# Crystals of the NiAs type that contain nitrogen and their calculated formation energy and lattice parameter c

We calculate the formation energy and lattice parameter c of 7 crystals of the NiAs type that contain nitrogen with PET-MAD-S 1.6, using UPET 0.3.1, and collect the values in the table below. The mean atomic mass in the table is not a result of the calculations but follows from the formula.

| crystal | formation energy (eV/atom) | c (Å) | mean atomic mass (u) |
|---|---|---|---|
| YN | -1.642 | 5.9813 | 51.46 |
| WN | -0.281 | 5.7871 | 98.92 |
| InN | 0.233 | 5.6457 | 64.41 |
| TcN | -0.015 | 5.5969 | 55.50 |
| TiN | -1.905 | 5.2013 | 30.94 |
| VN | -1.256 | 5.1931 | 32.47 |
| AlN | -1.339 | 4.8558 | 20.49 |

- The table shows a general tendency for the mean atomic mass to increase along with the lattice parameter c, although not in every case.
- YN and InN go against this tendency: YN has the larger lattice parameter c (5.9813 Å against 5.6457 Å), yet its mean atomic mass is lower (51.46 u against 64.41 u).
- The lattice parameter c ranges from 4.8558 Å for AlN to 5.9813 Å for YN.